**The formation energy, band gap and volume per atom of crystals of space group R32 that contain oxygen**

For 6 crystals of space group R32 that contain oxygen we compute the formation energy, band gap and volume per atom with optB88-vdW, using SIESTA, and collect the results in the table below. The column of mean atomic masses follows from the formulas and owes nothing to the calculations.

| crystal | mean atomic mass (u) | formation energy (eV/atom) | band gap (eV) | volume per atom (Å³) |
|---|---|---|---|---|
| Y2SnPbO6 | 60 | −2.5645 | 0.9 | 15.59 |
| Y2TiPbO6 | 53 | −3.0324 | 1.4 | 15.10 |
| LaAl2BiO6 | 50 | −3.0364 | 2.6 | 11.19 |
| Y2ZrPbO6 | 57 | −3.1412 | 2.0 | 15.21 |
| LaScAl2O6 | 33 | −3.5841 | 3.7 | 10.55 |
| LaLuAl2O6 | 46 | −3.6328 | 4.7 | 10.75 |

As a rule, though not without exception, the crystals with the larger band gap show the lower formation energy. One exception concerns LaAl2BiO6 and Y2ZrPbO6: LaAl2BiO6 has the larger band gap, 2.6 eV compared with 2.0 eV, but its formation energy, −3.0364 eV/atom, is higher than the −3.1412 eV/atom of Y2ZrPbO6.